The table below lists the formation energy, minimum direct gap and mean nearest-neighbour distance of 14 crystals of three elements, calculated with PBE in VASP 6.6.1.

| crystal | formation energy (eV/atom) | minimum direct gap (eV) | mean nearest-neighbour distance (Å) |
|---|---|---|---|
| YInN2 (I4_1/amd) | −0.707 | 1.2 | 2.33 |
| GaAl3As4 (R3m) | −0.451 | 1.1 | 2.48 |
| Ag3SI (R32) | −0.119 | 0.9 | 2.64 |
| Zn2HgS3 (P6_3mc) | −0.542 | 0.6 | 2.39 |
| LaYO3 (Cm) | −3.483 | 3.7 | 2.31 |
| CsAuBr3 (I4/mmm) | −0.996 | 0.8 | 2.79 |
| ScAl5N6 (R3) | −1.415 | 3.8 | 1.92 |
| Pb6SeS5 (P2/m) | −0.546 | 0.4 | 3.01 |
| Si2SnS6 (C2) | −0.443 | 1.6 | 2.18 |
| SrSnS3 (R3m) | −0.738 | 0.5 | 2.77 |
| Rb2PtC2 (P-3m1) | −0.132 | 1.1 | 2.19 |
| CaZn5O6 (P31m) | −1.672 | 1.2 | 2.02 |
| HfSi3O8 (Immm) | −2.693 | 3.6 | 1.82 |
| TiGe3O8 (Pmmm) | −1.965 | 1.2 | 1.91 |

HfSi3O8 shows the smallest mean nearest-neighbour distance (1.82 Å), and Pb6SeS5 the largest (3.01 Å). On the whole, the minimum direct gap runs against the mean nearest-neighbour distance: where the mean nearest-neighbour distance is larger, the minimum direct gap is usually smaller. Compare LaYO3 with TiGe3O8. The mean nearest-neighbour distance is 2.31 Å for LaYO3 and 1.91 Å for TiGe3O8, so it is larger for LaYO3, yet the minimum direct gap of LaYO3, 3.7 eV, is larger than the 1.2 eV of TiGe3O8. YInN2 and Rb2PtC2 form a further exception: YInN2 has the larger mean nearest-neighbour distance (2.33 Å against 2.19 Å), yet its minimum direct gap of 1.2 eV is larger than the 1.1 eV of Rb2PtC2. Although the mean nearest-neighbour distance is almost identical for ScAl5N6 (1.92 Å) and TiGe3O8 (1.91 Å), the minimum direct gap differs markedly: 3.8 eV against 1.2 eV.